# Films that contain chlorine compared by band gap and electron affinity

For this exercise we calculated the band gap and electron affinity of 6 films that contain chlorine with PBEsol+D3(BJ), using GPAW, and collected the results in the table. The structures used here were not relaxed with the same method: they had been relaxed with PBE beforehand.

| crystal | crystal structure | film | band gap (eV) | electron affinity (eV) |
|---|---|---|---|---|
| BaCl2(110) | – | 10 Å, Ba at the surface | 4.78 | 1.5 |
| BaSrCl4(110) | – | 10 Å, Sr at the surface | 4.53 | 1.9 |
| BaCaCl4(110) | – | 10 Å, Ca at the surface | 4.34 | 2.2 |
| BaPbCl4(110) | – | 10 Å, Pb at the surface | 3.49 | 3.4 |
| LiCuCl2(11-20) | P3m1 | 3.9 Å | 2.27 | 2.1 |
| BiSeCl(010) | Pnma | 8.3 Å | 1.97 | 3.6 |

In most cases, the crystal with the larger band gap has the smaller electron affinity. A counterexample is found in BaCaCl4(110) and LiCuCl2(11-20): 4.34 eV against 2.27 eV in band gap, so BaCaCl4(110) has the larger band gap, but 2.2 eV against 2.1 eV in electron affinity, so its electron affinity is larger. The electron affinity ranges from 1.5 eV for BaCl2(110) to 3.6 eV for BiSeCl(010).